Calculations with r2SCAN in the unnamed plane-wave code give the densities of states near the Fermi level of 12 crystals that contain silicon, collected in the table. Prior relaxation of the structures used PBE. The column of mean atomic mass is derived from the formula alone.

| crystal | mean atomic mass (u) | DOS within 0.2 eV of the Fermi level (states/eV per atom) |
|---|---|---|
| TiReSi (P-62m) | 87.39 | 0.22 |
| TaSi4C5 (R3m) | 35.33 | 0.24 |
| CoNi3Si4 (Pm) | 43.42 | 0.26 |
| PdPtSiGe (Pmc2_1) | 100.55 | 0.26 |
| TaNbWSi6 (P2) | 69.58 | 0.27 |
| Ni3PtSiGe3 (Pm) | 77.14 | 0.29 |
| Co2PtSi6 (Immm) | 53.50 | 0.29 |
| TiNi2PtSi4 (Pm) | 59.08 | 0.30 |
| Co3PtSi3Ge (R3) | 66.10 | 0.44 |
| MgCu2SiSe4 (P-3m1) | 61.92 | 0.45 |
| WSiC2 (P6_3mc) | 58.99 | 0.45 |
| HfVSi4 (Amm2) | 56.96 | 0.55 |

No consistent trend connects the density of states near the Fermi level with the mean atomic mass here. Among these crystals, the density of states near the Fermi level of HfVSi4 is highest, at 0.55 states/eV per atom. That of TiReSi is lowest, at 0.22 states/eV per atom.